**Computed distance to the site's neighbours, density of states near the Fermi level and change in volume per atom for a set of point defects in crystals that contain germanium**

The following table contains calculated values of distance to the site's neighbours, density of states near the Fermi level and change in volume per atom for 9 point defects in crystals that contain germanium. The calculations were carried out in the unnamed plane-wave code with PBE.

```
crystal      crystal structure                      defect  mean distance to neighbours (Å)  DOS within 0.4 eV of the Fermi level (states/eV per atom)  change in volume (%)
Si4GeSn3                    P2                      25% Bi                           2.8271                                                       0.22                 11.06
Ge3C                      C2/m                    16.7% Sb                           2.2501                                                       0.18                  8.40
Mo5Ge3                  I4/mcm                    8.33% In                           2.7533                                                       0.65                  1.62
Si3Ge3Sn2C2                 Cm   B-doped, cell of 30 atoms                           1.9792                                                       0.12                  0.54
HfTiSi2Ge2                F222                    12.5% Sc                           2.8043                                                       0.36                  0.10
Ti2Ta2Si3Ge                 Pm  Ga-doped, cell of 32 atoms                           2.7416                                                       0.61                 -0.10
LaIrGe3                   I4mm                    16.7% Ga                           2.6212                                                       0.33                 -0.12
Si4Ge2SnC3                 R3m  As-doped, cell of 40 atoms                           2.3439                                                       0.15                 -0.25
WGe                      P2_13                       25% P                           2.8437                                                       0.60                 -2.19
```

As a rule, crystals with a larger distance to the site's neighbours are seen to have a higher density of states near the Fermi level as well, although there are exceptions. An exception to this tendency is formed by Si4GeSn3 with 25% Bi and Ga-doped Ti2Ta2Si3Ge. The distance to the site's neighbours of Si4GeSn3 with 25% Bi is larger (2.8271 Å against 2.7416 Å), yet its density of states near the Fermi level (0.22 states/eV per atom) is lower than that of Ga-doped Ti2Ta2Si3Ge (0.61 states/eV per atom).

The distance to the site's neighbours of Si4GeSn3 with 25% Bi (2.8271 Å) is close to that of WGe with 25% P (2.8437 Å). Their density of states near the Fermi level, however, differs clearly, with 0.22 states/eV per atom for Si4GeSn3 with 25% Bi against 0.60 states/eV per atom for WGe with 25% P. The lowest density of states near the Fermi level in this set, 0.12 states/eV per atom, belongs to B-doped Si3Ge3Sn2C2, and the highest density of states near the Fermi level, 0.65 states/eV per atom, belongs to Mo5Ge3 with 8.33% In. For the 3 crystals that contain carbon, the density of states near the Fermi level averages 0.15 states/eV per atom. The remaining crystals average 0.46 states/eV per atom.